Crystals of two elements: calculated volume per atom and Poisson's ratio

I ran PBEsol calculations in the unnamed code for 11 crystals of two elements, and the table gives the resulting volume per atom and Poisson's ratio.

| crystal | volume per atom (Å³) | Poisson's ratio |
|---|---|---|
| ThOs2 (cubic Laves) | 18.56 | 0.43 |
| PdPb (NiAs type) | 21.49 | 0.38 |
| GeO (rock salt) | 12.96 | 0.38 |
| YSn3 (Cu3Au type) | 25.05 | 0.35 |
| PbO (rock salt) | 17.36 | 0.33 |
| Al4Pt (I4/mmm) | 15.48 | 0.31 |
| Nb3Sb (Pm-3n) | 17.95 | 0.29 |
| TiOs (CsCl type) | 14.35 | 0.27 |
| Si3Sn (R3m) | 23.32 | 0.25 |
| SiGe7 (Pmn2_1) | 22.38 | 0.22 |
| TiB (I4_1/amd) | 10.36 | 0.15 |

In this table the Poisson's ratio and the volume per atom showed no clear relation.